**Crystals that contain zirconium: maximum atomic spin moments**

Below you will find 6 crystals that contain zirconium, together with their maximum atomic spin moments. These numbers were calculated using VASP 6.6.1 and TPSS. These calculations start from crystal structures that had been relaxed with another method, namely PBE. The mean atomic mass is fixed by the formula alone, so it does not depend on the calculations.

```
crystal             max. spin moment of an atom (μB)  mean atomic mass (u)
ZrTiCr2N4 (P4/mmm)                             2.557                 37.39
Zr2VRu3Si3 (Amm2)                              1.099                 68.98
ZrFe6Ge6 (P6/mmm)                              2.060                 66.31
Ba3ZrRuSnO9 (Amm2)                             1.371                 57.80
ZrHf2MoO8 (Amm2)                               1.712                 56.01
ZrCrN2 (P4/mmm)                                2.796                 42.81
```

There is a tendency here: the higher the mean atomic mass, the smaller the maximum atomic spin moment. It does not hold for every pair. Not every pair follows this. The maximum atomic spin moment of ZrFe6Ge6 (2.060 μB) is larger than that of Ba3ZrRuSnO9 (1.371 μB), even though ZrFe6Ge6 has a higher mean atomic mass, 66.31 u against 57.80 u.